## The band gaps of crystals of space group R3m

Here we summarize vdW-DF2 calculations in SIESTA of the band gaps for 6 crystals of space group R3m. The crystal structures were relaxed beforehand with rev-vdW-DF2. The mean atomic mass is included for reference and follows from the formula, not from any calculation.

```
crystal	band gap (eV)	mean atomic mass (u)
Ga2TeSe2	0.000	85
Cr2TeSe2	0.000	78
V2TeSe2	0.000	77
GeSb2Te4	0.228	118
ScSnSbTe4	0.422	114
ScGeBiTe4	0.740	120
```

The band gap and the mean atomic mass tend to move in the same direction here, so crystals with a larger band gap generally have a higher mean atomic mass. Compare ScSnSbTe4 and GeSb2Te4. The band gap is larger for ScSnSbTe4 (0.422 eV against 0.228 eV), but the mean atomic mass of ScSnSbTe4 is lower (114 u against 118 u), contrary to the trend. Crystals that contain selenium, 3 in this table, average 0.000 eV in band gap, while the others average 0.463 eV.